The table below lists the density of states near the Fermi level, surface energy and work function of 19 films with (11-20) faces. All values were calculated with LDA in VASP.

```
crystal          crystal structure    film  DOS within 0.2 eV of the Fermi level (states/eV per atom)  surface energy (J/m²)  work function (eV)
Ag2F(11-20)              CdI2 type   5.8 Å                                                      0.167                  1.017               5.006
ZnCu(11-20)                   R-3m   7.8 Å                                                      0.282                  1.597               4.375
MgB2(11-20)                 P6/mmm   6.1 Å                                                      0.291                  2.699               4.589
Al6NiRu(11-20)               P-6m2  10.4 Å                                                      0.312                  1.377               4.676
AgAuSeS(11-20)                 R3m   4.0 Å                                                      0.347                  0.254               5.878
MgAg(11-20)                   R-3m   7.5 Å                                                      0.416                  1.039               3.965
Co2NiSi6(11-20)              P-3m1   7.5 Å                                                      0.515                  1.938               5.227
TlPb(11-20)                   R-3m   6.9 Å                                                      0.541                  0.472               4.038
NbN(11-20)                 WC type   8.7 Å                                                      0.562                  3.408               4.345
TiTa3C3(11-20)                 R3m   7.7 Å                                                      0.610                  3.886               4.119
ZrMoCN(11-20)                 P3m1   6.0 Å                                                      0.689                  3.014               3.919
NiSnSb2(11-20)                 R3m   6.3 Å                                                      0.706                  0.412               4.686
Zr2AlC(11-20)             P6_3/mmc   8.2 Å                                                      0.744                  2.245               3.189
NiCu3(11-20)                  R-3m   3.7 Å                                                      0.811                  2.346               4.836
CoPdO2(11-20)                 R-3m   4.2 Å                                                      0.877                  1.980               5.035
NaTiAsCl(11-20)                R3m   3.5 Å                                                      0.991                  0.506               3.700
InNi4Sb(11-20)               P-6m2   4.2 Å                                                      1.060                  1.326               4.788
LuCoTeSe(11-20)               P3m1   3.7 Å                                                      1.069                  0.727               4.615
NiPd(11-20)                   R-3m   3.9 Å                                                      1.943                  2.351               5.087
```

The work function ranges from 3.189 eV for Zr2AlC(11-20) to 5.878 eV for AgAuSeS(11-20). If we compare work function and surface energy, no consistent pattern emerges in this set.